This table holds calculated density of states near the Fermi level, Poisson's ratio, elastic constant C11 and maximum zone-centre phonon frequency without LO shift for 10 crystals of four elements. The method was PBEsol, and the program was CP2K.

<table>
<tr><th>crystal</th><th>structure</th><th>DOS within 0.2 eV of the Fermi level (states/eV per atom)</th><th>Poisson's ratio</th><th>C11 (GPa)</th><th>max. phonon at Γ, no LO shift (cm⁻¹)</th></tr>
<tr><td>LiCdAuSn</td><td>F-43m</td><td>0.261</td><td>0.44</td><td>70.35</td><td>246.58</td></tr>
<tr><td>Ba2CuTeSe6</td><td>I4/m</td><td>0.267</td><td>0.36</td><td>92.32</td><td>222.83</td></tr>
<tr><td>LiCdPdSn</td><td>F-43m</td><td>0.249</td><td>0.35</td><td>92.33</td><td>297.70</td></tr>
<tr><td>CuGeTeSe</td><td>P4/mmm</td><td>0.479</td><td>0.29</td><td>123.45</td><td>148.99</td></tr>
<tr><td>In2Ni3PBr</td><td>R3m</td><td>0.483</td><td>0.31</td><td>131.37</td><td>430.54</td></tr>
<tr><td>PtGeTeSe</td><td>P4/mmm</td><td>0.379</td><td>0.30</td><td>159.19</td><td>191.26</td></tr>
<tr><td>TaNbPC</td><td>P-6m2</td><td>0.494</td><td>0.38</td><td>245.31</td><td>562.86</td></tr>
<tr><td>BaTaAsO2</td><td>P4/mmm</td><td>0.218</td><td>0.26</td><td>254.78</td><td>353.74</td></tr>
<tr><td>BaTaPO2</td><td>P4/mmm</td><td>0.203</td><td>0.25</td><td>276.88</td><td>423.94</td></tr>
<tr><td>Ba2ZrNbO6</td><td>Fm-3m</td><td>0.206</td><td>0.27</td><td>334.95</td><td>742.25</td></tr>
</table>

Of all entries, Ba2ZrNbO6 has the highest elastic constant C11 (334.95 GPa) and LiCdAuSn the lowest (70.35 GPa). Broadly, Poisson's ratio falls as elastic constant C11 rises. An exception is TaNbPC. Its elastic constant C11, 245.31 GPa, is higher than that of CuGeTeSe, 123.45 GPa, but its Poisson's ratio, 0.38, is higher than the 0.29 of CuGeTeSe. The 3 crystals that contain oxygen have a mean elastic constant C11 of 288.87 GPa, the others one of 130.62 GPa.